Calculated effective electron mass and band gap across crystals of space group P3m1

We compute the effective electron mass and band gap of 6 crystals of space group P3m1 with GLLB-SC, using GPAW, and collect the results in the table. The crystal structures stem from an earlier r2SCAN+rVV10 relaxation.

```
crystal     electron mass (mₑ)  band gap (eV)
ScGeBi3Te7                0.21            1.4
ScGeBi3Se7                0.21            1.3
ScGeBi3S7                 0.28            1.7
ScGe2BiTe5                0.29            1.1
W2Mo2Se7S                 0.65            0.8
ScGe2SbTe5                0.67            0.8
```

Where the band gap is larger, the effective electron mass is usually smaller. ScGeBi3S7 and ScGeBi3Se7 run against this tendency: ScGeBi3S7 has the larger band gap of the two (1.7 eV against 1.3 eV), yet its effective electron mass, 0.28 mₑ, is larger than that of ScGeBi3Se7, 0.21 mₑ. Stepping down the group, as in ScGeBi3S7 1.7 eV, ScGeBi3Se7 1.3 eV, ScGeBi3Te7 1.4 eV, gives no consistent change in the band gap.